### Minimum direct gaps of crystals of space group P-43m

For 6 crystals of space group P-43m, the table gives minimum direct gaps. The values come from HSE06@PBE calculations that I run in GPAW 26.7.0. I relaxed the crystal structures beforehand with r2SCAN, a different method from the one behind these values. I include the mean atomic mass for comparison, but it comes straight from the formula, not from the calculations.

| crystal | mean atomic mass (u) | minimum direct gap (eV) |
|---|---|---|
| Y2Mg3P4 | 42 | 2.52 |
| Y2Mg3Bi4 | 121 | 1.85 |
| Zr3HfSe8 | 90 | 1.55 |
| Y2Mg3Sb4 | 82 | 2.07 |
| Ga3AlAs4 | 67 | 1.55 |
| Y2Mg3As4 | 61 | 2.39 |

Take Y2Mg3P4 2.52 eV, Y2Mg3As4 2.39 eV, Y2Mg3Sb4 2.07 eV, Y2Mg3Bi4 1.85 eV: one element moves down its group, and each step lowers the minimum direct gap. I see a tendency for the mean atomic mass to be lower in crystals whose minimum direct gap is larger. Y2Mg3Bi4 and Ga3AlAs4 go against this: Y2Mg3Bi4 has the larger minimum direct gap (1.85 eV against 1.55 eV), yet its mean atomic mass is higher, 121 u against 67 u.